### Calculated effective electron mass and band gap for crystals of space group P1

For 6 crystals of space group P1 the table gives effective electron mass and band gap. The numbers were calculated with PBE, run in GPAW 26.7.0. Before these calculations, the structures had been relaxed with r2SCAN. Mean atomic mass is read off the composition, so it is not a result of the runs.

| crystal | electron mass (mₑ) | band gap (eV) | mean atomic mass (u) |
|---|---|---|---|
| SiGeO4 | 0.81 | 4.564 | 27.45 |
| TiSiSnO6 | 1.13 | 3.514 | 32.30 |
| YZn2InSi2N6 | 0.27 | 1.891 | 39.56 |
| Zn12Te10SeS | 0.09 | 1.194 | 90.48 |
| Be4Se3S5 | 0.38 | 0.751 | 36.11 |
| Mg4Se3S5 | 0.18 | 0.324 | 41.20 |

The effective electron mass spans from Zn12Te10SeS, at 0.09 mₑ, to TiSiSnO6, at 1.13 mₑ. Crystals with a higher mean atomic mass tend to have a smaller effective electron mass, though not in every case.

The trend fails for TiSiSnO6 and SiGeO4. TiSiSnO6 leads in mean atomic mass, 32.30 u to 27.45 u, and yet its effective electron mass of 1.13 mₑ is larger than the 0.81 mₑ of SiGeO4. Split the table: the 3 crystals that contain sulfur average 0.22 mₑ in effective electron mass, the remaining ones 0.74 mₑ.